### Worked example: Fermi velocity and density of states near the Fermi level of elemental crystals

Here 15 elemental crystals are set out with their Fermi velocity and density of states near the Fermi level. None of these figures is measured: each was computed with BLYP in SIESTA.

```
crystal  structure  mean Fermi velocity (×10⁵ m/s)  DOS within 0.2 eV of the Fermi level (states/eV per atom)
Sr             bcc                            3.43                                                       0.81
Ta             bcc                            5.72                                                       1.43
Cu             fcc                           11.45                                                       0.29
Zn             hcp                           14.29                                                       0.19
Fe             fcc                            3.15                                                       1.15
Li             bcc                            8.32                                                       0.48
Ru             hcp                            6.34                                                       0.90
Sc            R-3m                            1.97                                                       1.96
Li             fcc                            7.90                                                       0.49
Ba             bcc                            4.44                                                       0.94
La             hcp                            3.17                                                       2.14
Fe             bcc                            3.75                                                       1.01
Li            R-3m                            7.67                                                       0.49
Cu             hcp                           10.10                                                       0.32
Rh             hcp                            3.57                                                       1.94
```

The Fermi velocity and the density of states near the Fermi level broadly move in opposite directions: the crystals with a higher Fermi velocity are, for the most part, those with a lower density of states near the Fermi level. Compare Ta with Sr. The Fermi velocity of Ta is higher (5.72 ×10⁵ m/s against 3.43 ×10⁵ m/s), while its density of states near the Fermi level is higher (1.43 states/eV per atom against 0.81 states/eV per atom). The highest density of states near the Fermi level in the table belongs to La, at 2.14 states/eV per atom, and the lowest to Zn, at 0.19 states/eV per atom. If we group together the 3 crystals that contain lithium, their densities of states near the Fermi level average 0.49 states/eV per atom. The other crystals average 1.09 states/eV per atom.